Computed maximum atomic spin moment and maximum gap near the Fermi level for a set of point defects in crystals that contain sodium

Below are 6 point defects in crystals that contain sodium with their maximum atomic spin moment and maximum gap near the Fermi level. All values were calculated with PBEsol using Quantum ESPRESSO. Before these calculations, each structure was relaxed with PBE.

```
crystal    crystal structure                                                               defect  max. spin moment of an atom (μB)  max. gap near the Fermi level (eV)
Na3BN2                P2_1/c                                           Hg-doped, cell of 24 atoms                               0.4                                 0.9
NaNbO3                   R3c                                                              16.7% N                               0.6                                 1.0
Na2TaNbO6                R-3                                  Na-on-Nb antisite, cell of 40 atoms                               0.4                                 2.0
NaYF4                   R-3m                                                                25% O                               0.8                                 5.6
Na5ReO6                 C2/m                           Na vacancy (site 3 of 3), cell of 35 atoms                               0.2                                 2.2
NaH                   I4/mmm  Na vacancy, +1% biaxial strain in the (001) plane, cell of 31 atoms                               0.1                                 3.4
```

Maximum atomic spin moment does not follow maximum gap near the Fermi level in any clear way across these crystals. Of all entries, NaYF4 with 25% O has the largest maximum gap near the Fermi level, at 5.6 eV, and Hg-doped Na3BN2 the smallest, at 0.9 eV.